Here are 11 crystals that contain silicon with their band gaps. The values come from RPBE+D3 calculations run in GPAW 26.7.0. The geometries used here were relaxed with PBE first. The mean atomic mass is simply taken from each formula and isn't part of the calculated results.

| crystal | band gap (eV) | mean atomic mass (u) |
|---|---|---|
| Si2CO6 (C222) | 6.152 | 18 |
| SiO2 (P3_221) | 5.924 | 20 |
| MgSiO3 (R32) | 4.947 | 20 |
| Si3N4 (P6_3/m) | 4.325 | 20 |
| SiGeN2O (Cm) | 3.533 | 29 |
| Mg2SiGeO6 (R3) | 3.431 | 25 |
| Mg2SiGeN4 (Pc) | 3.317 | 26 |
| MgZnSiGeN4 (P1) | 2.840 | 31 |
| SnSiO4 (P2_1) | 2.603 | 35 |
| SiC (zinc blende) | 1.375 | 20 |
| KLaSi4 (Pmmm) | 0.000 | 48 |

Mean atomic mass and band gap tend to move in opposite directions here. The crystals with a higher mean atomic mass mostly show a smaller band gap. Compare SiGeN2O and SiC: SiGeN2O has a mean atomic mass of 29 u and SiC one of 20 u, so SiGeN2O has the higher mean atomic mass. Its band gap is larger, though: 3.533 eV for SiGeN2O, 1.375 eV for SiC.

Mean band gap: 4.432 eV for the 6 crystals that contain oxygen, 2.371 eV for all others. The band gap runs from 0.000 eV for KLaSi4 up to 6.152 eV for Si2CO6.

Not all of these crystals are necessarily makeable, and these calculations can't settle that. Some exist only on paper.